## Change in volume per atom and distance to the site's neighbours of phosphorus-doped crystals

Below are change in volume per atom and distance to the site's neighbours of 7 phosphorus-doped crystals. All values were calculated with SevenNet-0 in SevenNet 0.13.0.

\begin{tabular}{lrrrr}
\hline
crystal & crystal structure & defect & change in volume (\%) & mean distance to neighbours (Å) \\
\hline
MgCdTe2 & P3m1 & P-doped, +1.6\% biaxial strain in the (0001) plane, cell of 36 atoms & -1.2 & 2.5301 \\
Si10GeSn & Cm & P-doped, cell of 36 atoms & -0.2 & 2.3996 \\
CaCo4O8 & R-3m & P-doped, cell of 26 atoms & -1.5 & 2.2419 \\
C & diamond & P-doped, cell of 32 atoms & 2.8 & 1.7478 \\
Si4SnC5 & R3m & P-doped, cell of 30 atoms & -0.1 & 1.8955 \\
Si2Sn & F222 & P-doped, +1.6\% biaxial strain in the (110) plane, cell of 30 atoms & -0.1 & 2.3750 \\
YN & rock salt & P-doped, cell of 32 atoms & 3.2 & 2.6200 \\
\hline
\end{tabular}

In this table the distance to the site's neighbours and the change in volume per atom show no clear relation. Of all crystals here, P-doped YN has the largest distance to the site's neighbours and P-doped C the smallest.